### Calculated distance to the site's neighbours and change in volume per atom for point defects in crystals that contain platinum

The table below lists distance to the site's neighbours and change in volume per atom for 11 point defects in crystals that contain platinum, all calculated with PBEsol in the unnamed code.

```
crystal      crystal structure                      defect  mean distance to neighbours (Å)  change in volume (%)
CoPtO2                    R-3m  Zr-doped, cell of 28 atoms                            2.055                   2.3
CuPtAsS2                Cmc2_1  Ni-doped, cell of 30 atoms                            2.352                  -1.4
PdPt3Si4                    Pm  Fe-doped, cell of 32 atoms                            2.563                  -1.5
Ni2Pt2SiGe3                 Pm  Zn-doped, cell of 32 atoms                            2.623                  -0.1
Al6NiPt3                  P3m1                    16.7% Hg                            2.631                   4.5
Ni2Pt2Si3Ge                 Pm                      25% Pd                            2.632                  -0.3
AlCuPt2                 P4/mmm                      25% Si                            2.677                  -0.4
Fe5Co2Ni2Pt               P4mm                      20% Au                            2.701                   5.1
InPt7                    Fm-3m  Ag-doped, cell of 32 atoms                            2.787                  -0.6
Hf2AlPt2Sb               I-42d   Y-doped, cell of 24 atoms                            3.010                   1.6
Sr2Cd5Pt5                 Amm2                    16.7% Ba                            3.546                   0.6
```

We see no clear connection between distance to the site's neighbours and change in volume per atom for these crystals.